Calculated values of net spin moment per atom, density, density of states near the Fermi level and volume per atom are given for 9 crystals of three elements. All calculations were carried out in the unnamed plane-wave code at the r2SCAN level.

```
crystal,net moment per atom (μB),density (g/cm³),DOS within 0.2 eV of the Fermi level (states/eV per atom),volume per atom (Å³)
MnFeCo6 (Fm-3m),2.114,8.521,0.7,11.3
Mn3AlPt4 (Im-3m),1.718,13.541,0.5,14.9
HoNiSb (half-Heusler),1.278,9.034,2.1,21.2
MnCo2Si (Heusler),1.250,7.663,0.3,10.9
CrCo2Ge (Heusler),1.000,8.753,0.5,11.5
Nb2CoCu (P4/mmm),0.481,8.617,0.5,14.9
NbVO4 (Cmmm),0.333,5.223,0.4,11.0
Sc2AlCo (P4/mmm),0.200,4.133,0.5,17.7
CuSiO3 (Imm2),0.200,5.390,0.2,8.6
```

At the upper end of the range of density of states near the Fermi level lies HoNiSb with 2.1 states/eV per atom. At the lower end lies CuSiO3 with 0.2 states/eV per atom. Crystals with a higher density of states near the Fermi level tend to have a larger volume per atom as well. Against this tendency, the volume per atom of MnFeCo6 (11.3 Å³) is smaller than that of Mn3AlPt4 (14.9 Å³), even though the density of states near the Fermi level of MnFeCo6 (0.7 states/eV per atom) is higher than that of Mn3AlPt4 (0.5 states/eV per atom).